This table holds the change in volume per atom, substitution energy and distance to the site's neighbours of 17 aluminium-doped crystals, calculated with PET-MAD-S 1.6 in UPET.

```
crystal	crystal structure	defect	change in volume (%)	substitution energy (eV)	mean distance to neighbours (Å)
Cd	hcp	Al-doped, cell of 36 atoms	-0.726	0.57	3.11
Li5In4	P-3m1	Al-doped, cell of 36 atoms	-1.027	0.55	3.09
TiPtSi	Pnma	Al-doped, cell of 24 atoms	0.784	0.33	2.62
TaSi2	P6_222	Al-doped, cell of 27 atoms	0.812	0.13	2.85
Si5Ge9	R3m	Al-doped, cell of 42 atoms	0.220	0.11	2.44
Si2GeC	P3m1	Al-doped, cell of 36 atoms	-0.470	-0.05	1.93
YGa3Pt	I-4m2	Al-doped, cell of 25 atoms	0.204	-0.05	2.49
GaBAs2	R3m	Al-doped, cell of 28 atoms	0.209	-0.15	2.37
WSiGe	I4mm	Al-doped, cell of 27 atoms	0.434	-0.25	2.68
MgSc2Ga2	P4/mbm	Al-doped, cell of 30 atoms	-1.345	-0.36	2.76
LaZnPt2	P6_3/mmc	Al-doped, cell of 24 atoms	0.171	-0.65	2.58
InCuSe2	I-42d	Al-doped, cell of 32 atoms	-1.577	-0.73	2.43
BaSnO3	cubic perovskite	Al-doped, cell of 40 atoms	-1.948	-1.09	1.99
GeSn3O8	Pmmm	Al-doped, cell of 24 atoms	-2.792	-1.25	1.96
Mg2Zn2SiGeS8	C2/m	Al-doped, cell of 28 atoms	-0.218	-1.54	2.43
MgZnO2	C2/m	Al-doped, cell of 36 atoms	-0.318	-2.15	1.97
Mg3Zn2O5	R-3m	Al-doped, cell of 70 atoms	-0.169	-2.70	1.96
```

Of all entries, Al-doped Cd comes out with the largest distance to the site's neighbours (3.11 Å). The smallest distance to the site's neighbours is that of Al-doped Si2GeC, at 1.93 Å. Sorting by substitution energy roughly sorts by distance to the site's neighbours too, since higher substitution energies tend to come with larger distances to the site's neighbours. An exception is Al-doped Si2GeC: its substitution energy is higher than that of Al-doped Mg2Zn2SiGeS8 (−0.05 eV against −1.54 eV), yet its distance to the site's neighbours is smaller (1.93 Å against 2.43 Å). Taking only the 4 crystals that contain oxygen, I get a mean distance to the site's neighbours of 1.97 Å, against 2.60 Å for all other entries. I treat the defects as neutral and take the energies for exchange of atoms with the pure elements.